Table of densities of states near the Fermi level for crystals that contain indium

The 12 crystals that contain indium in the table come with their densities of states near the Fermi level. These are PW91 results from SIESTA 5.4.2. Structure relaxation was done separately, with PBEsol. The mean atomic mass is not a calculated result. It follows from the formula.

| crystal | mean atomic mass (u) | DOS within 0.2 eV of the Fermi level (states/eV per atom) |
|---|---|---|
| InNi2Bi (Pmn2_1) | 110 | 0.59 |
| In2NiAgPd (P3m1) | 101 | 0.51 |
| In3Au (I4/mmm) | 135 | 0.45 |
| InCuO2 (P3m1) | 53 | 0.41 |
| GaInSb2N4 (I-4) | 61 | 0.37 |
| AlIn5Pt3 (P3m1) | 132 | 0.37 |
| Ga3InC3 (P-6m2) | 51 | 0.28 |
| In2Cu3Ag (Amm2) | 88 | 0.24 |
| InAg2 (P6_3/mmc) | 110 | 0.23 |
| InCu2 (P6_3/mmc) | 81 | 0.18 |
| Cs2InAgI6 (P4/mmm) | 125 | 0.15 |
| In2SbP (P3m1) | 96 | 0.05 |

The highest density of states near the Fermi level in the table belongs to InNi2Bi, at 0.59 states/eV per atom. The lowest belongs to In2SbP, at 0.05 states/eV per atom. In these crystals, density of states near the Fermi level and mean atomic mass do not appear to be related in any clear way.